## Films with (110) faces: surface energy, mean nearest-neighbour distance and work function

This table holds surface energy, mean nearest-neighbour distance and work function of 10 films with (110) faces. None of it is measured. I calculated everything with PBEsol in VASP 6.6.1.

```
crystal,crystal structure,film,surface energy (J/m²),mean nearest-neighbour distance (Å),work function (eV)
CdO(110),rock salt,10.0 Å,1.35,2.28,5.0
Cr2In(110),I4/mmm,10.6 Å,1.66,2.39,4.7
HfTiSi4(110),F222,8.4 Å,2.39,2.53,4.2
MnAl2Cu(110),P4/mmm,5.9 Å,1.72,2.54,4.7
Al4Cu(110),I4/mmm,4.0 Å,1.26,2.65,4.5
W(110),bcc,11.2 Å,3.61,2.68,4.9
ScTaAlGa(110),Pmm2,7.1 Å,1.61,2.72,4.1
Ti(110),fcc,10.0 Å,2.07,2.77,3.4
ThS(110),rock salt,10.0 Å,1.45,2.79,3.0
Al(110),fcc,17.0 Å,1.20,2.81,4.1
```

The work function and the mean nearest-neighbour distance tend to move in opposite directions here. W(110) and HfTiSi4(110) go against this. W(110) has the larger work function (4.9 eV against 4.2 eV), yet its mean nearest-neighbour distance is larger: 2.68 Å against 2.53 Å. The mean nearest-neighbour distance ranges from 2.28 Å for CdO(110) to 2.81 Å for Al(110).